For 9 crystals that contain tellurium, the minimum optical phonon frequency, maximum zone-centre phonon frequency without LO shift and mean nearest-neighbour distance were calculated with r2SCAN using GPAW. The results are collected in the following table. No calculation is involved in the mean atomic mass, which is fixed by the chemical formula.

| crystal | min. optical phonon at Γ (cm⁻¹) | max. phonon at Γ, no LO shift (cm⁻¹) | mean atomic mass (u) | mean nearest-neighbour distance (Å) |
|---|---|---|---|---|
| MgHgTeSe (Pmm2) | 27.0 | 272.15 | 107.87 | 2.676 |
| GaAuHg2Te4 (I-4) | 18.6 | 197.61 | 147.28 | 2.713 |
| ZnHgTeS (Pmm2) | 31.4 | 238.56 | 106.41 | 2.506 |
| Zn4Te2SeS (P-42m) | 63.5 | 266.99 | 78.47 | 2.453 |
| Cd2HgTe2Se (I-4m2) | 24.1 | 161.83 | 126.60 | 2.756 |
| CdHg3TeS3 (P3m1) | 11.0 | 275.61 | 117.25 | 2.597 |
| AlGaIn2Te4 (I-42m) | -35.8 | 317.14 | 104.59 | 2.827 |
| Zn5TeC2 (P-62m) | 40.6 | 811.18 | 59.82 | 2.092 |
| Zn2HgTe2Se (I-4m2) | 28.1 | 188.13 | 110.92 | 2.604 |

Ordering the crystals by mean nearest-neighbour distance shows that the minimum optical phonon frequency mostly runs the other way. Those with a larger mean nearest-neighbour distance usually have a lower minimum optical phonon frequency. The trend does not hold for all pairs. The mean nearest-neighbour distance of MgHgTeSe is larger than that of CdHg3TeS3 (2.676 Å against 2.597 Å), but its minimum optical phonon frequency is higher (27.0 cm⁻¹ against 11.0 cm⁻¹). The mean nearest-neighbour distance ranges from 2.092 Å for Zn5TeC2 to 2.827 Å for AlGaIn2Te4.

By convention, imaginary phonon frequencies appear in the table with a negative sign. A structure exhibiting one or more of them is not stable in its present form.